The following table holds calculated volumes per atom for 19 crystals of four elements. The calculations used PBE and were run in the unnamed plane-wave code. The mean atomic mass requires no calculation of the crystal. It follows from the formula alone.

| crystal | structure | mean atomic mass (u) | volume per atom (Å³) |
|---|---|---|---|
| Ba2InSbO6 | R-3 | 60.72 | 14.73 |
| NiPt5Si5Ge | Pm | 103.93 | 14.63 |
| VBiSe2O2 | Cmmm | 74.98 | 18.98 |
| Ba2MnMoO6 | I4/mmm | 52.15 | 13.78 |
| HfTa2Nb2C5 | R3m | 78.63 | 11.48 |
| HfTiWO6 | Imm2 | 56.24 | 10.24 |
| ZrTi4V2N7 | R3m | 34.47 | 9.68 |
| GaIn3Cd2O8 | R-3m | 54.79 | 13.77 |
| GaAuGeTe4 | Ama2 | 121.39 | 32.50 |
| Mg4SiGe3N8 | P1 | 28.45 | 12.40 |
| Sc2SnPbO6 | P4/mmm | 51.18 | 13.67 |
| LaLuTa2S8 | Cm | 77.69 | 24.00 |
| Cd8TeSe3S4 | Pm | 87.00 | 28.55 |
| AlGa4Sb3As2 | Cm | 82.10 | 27.32 |
| AlGaW2B2 | Amm2 | 81.00 | 11.75 |
| AlInB2Sb4 | P-4m2 | 81.31 | 25.21 |
| CdSn4Te2S3 | R3m | 93.86 | 27.18 |
| BaSrTi2O6 | P4mm | 41.67 | 12.78 |
| Ta2NbBiO10 | Pm | 58.84 | 14.87 |

The largest volume per atom in the table belongs to GaAuGeTe4, the smallest volume per atom to ZrTi4V2N7. Crystals with a larger volume per atom tend to have a higher mean atomic mass as well, though not without exception. Ba2MnMoO6 and HfTa2Nb2C5 go against this tendency: Ba2MnMoO6 has the larger volume per atom of the two (13.78 Å³ against 11.48 Å³), yet its mean atomic mass, 52.15 u, is lower than that of HfTa2Nb2C5, 78.63 u. The tendency also fails for Ta2NbBiO10 and AlGaW2B2. Of the two, Ta2NbBiO10 has the larger volume per atom, at 14.87 Å³ against 11.75 Å³, while its mean atomic mass (58.84 u) is lower than that of AlGaW2B2 (81.00 u).